For 13 crystals that contain selenium, the following table gives the formation energies. These values come from calculations with PBEsol, carried out in GPAW 26.7.0. The column for mean atomic mass stands apart from the rest, because it is determined by the formula rather than obtained from the calculations.

| crystal | structure | mean atomic mass (u) | formation energy (eV/atom) |
|---|---|---|---|
| Cd2Hg3Te4Se | Imm2 | 141.6 | -0.260 |
| Cd2Pb2Te3Se | P3m1 | 137.6 | -0.276 |
| AgBiSe2 | R-3m | 118.7 | -0.252 |
| Sn2TeSe | Pmc2_1 | 111.0 | -0.325 |
| WSe3 | P4/mbm | 105.2 | 0.117 |
| GaInTeSe | P4_2/mcm | 97.8 | -0.357 |
| Zr2HfSe6 | Immm | 92.8 | -1.032 |
| In5CuSe8 | P-42m | 90.7 | -0.474 |
| InAgSeS | R3m | 83.4 | -0.351 |
| BeAg2SnSe4 | I-42m | 82.4 | -0.306 |
| CsBSe3 | P2_1/c | 76.1 | -0.582 |
| Zn4HgSe2S3 | Cm | 71.6 | -0.622 |
| Zn7SnSe4S4 | Cmmm | 63.8 | -0.461 |

A general trend links the two properties, in that a higher formation energy usually comes with a higher mean atomic mass. Zn7SnSe4S4 and Zr2HfSe6 run against this tendency. Zn7SnSe4S4 has the higher formation energy (-0.461 eV/atom against -1.032 eV/atom), while its mean atomic mass of 63.8 u is lower than the 92.8 u of Zr2HfSe6. WSe3 stands out with a formation energy of 0.117 eV/atom, the highest in the table, while the formation energy of Zr2HfSe6, at -1.032 eV/atom, is the lowest.